# Calculated defect formation energy and maximum gap near the Fermi level for point defects in crystals that contain molybdenum

For 8 point defects in crystals that contain molybdenum, the defect formation energy and maximum gap near the Fermi level were calculated with r2SCAN using GPAW, and the results are collected below.

```
crystal    crystal structure                                             defect  defect formation energy (eV)  max. gap near the Fermi level (eV)
WMoO6                   P4mm          O vacancy (next to 1 W), cell of 31 atoms                         3.538                                 0.6
MoPO5                   P4/n                       Mo vacancy, cell of 27 atoms                        10.977                                 1.3
Cd2WMoO8                  P2          O vacancy (site 1 of 4), cell of 23 atoms                         4.220                                 1.7
Mo5Te2Se8                  –  Se vacancy (site 7 of 8), sheet, cell of 29 atoms                         2.908                                 0.9
WMoPb2O8                 I-4         Pb vacancy (site 2 of 2), cell of 23 atoms                         5.691                                 1.6
K2MoO4                spinel                   O interstitial, cell of 29 atoms                         1.157                                 3.5
MoS2                       –          Mo-on-S antisite, sheet, cell of 36 atoms                         8.134                                 0.7
Na2MoO4               spinel                       Na vacancy, cell of 27 atoms                         5.543                                 4.6
```

Looking at the maximum gap near the Fermi level, the O vacancy in WMoO6 is at the low end of the table with 0.6 eV and the Na vacancy in Na2MoO4 at the high end with 4.6 eV. The defect formation energy and the maximum gap near the Fermi level vary largely independently of each other across the table. All defects here are neutral. Their energies refer to atoms exchanged with the pure elements.